Using SevenNet 0.13.0 with SevenNet-l3i5, we calculated the elastic constant C44 and bulk modulus of 13 crystals of four elements, and the results are collected in the table. Only the formula is needed for the mean atomic mass, so it is not a result of the calculations.

```
crystal             C44 (GPa)  bulk modulus (GPa)  mean atomic mass (u)
Sr2NbRuO6 (P4/mmm)      52.02              165.25                    47
VPbSeO2 (P4/mmm)        16.92               73.22                    74
Na2VZnO4 (P-6m2)        30.98               65.69                    28
HfTa3NbC5 (I4mm)       125.44              296.76                    87
Hf4AlGeC2 (P-6m2)       69.98              137.94                   105
Sr2MnAlO6 (P4/mmm)      82.15              139.57                    35
Zn2GeSnO6 (R3)          71.87              178.77                    42
Ti4AlMo2Sn (R-3m)       17.02              147.35                    66
Y2ScInN4 (R3m)          80.10              174.83                    49
ZrHfTiN3 (P3m1)        149.26              255.38                    60
Ga2In3AsP4 (R3m)        32.76               60.16                    68
Mn2ZnNi4Si (R-3m)       38.02              145.92                    55
CsRbSnCl6 (F-43m)        5.43                9.45                    61
```

Among all entries, ZrHfTiN3 shows the highest elastic constant C44 (149.26 GPa) and CsRbSnCl6 the lowest (5.43 GPa). Elastic constant C44 and bulk modulus tend to rise together here: where the elastic constant C44 is higher, the bulk modulus is usually higher too. Hf4AlGeC2 and Ti4AlMo2Sn run against this tendency: Hf4AlGeC2 has the higher elastic constant C44 of the two (69.98 GPa against 17.02 GPa), yet its bulk modulus is lower (137.94 GPa against 147.35 GPa).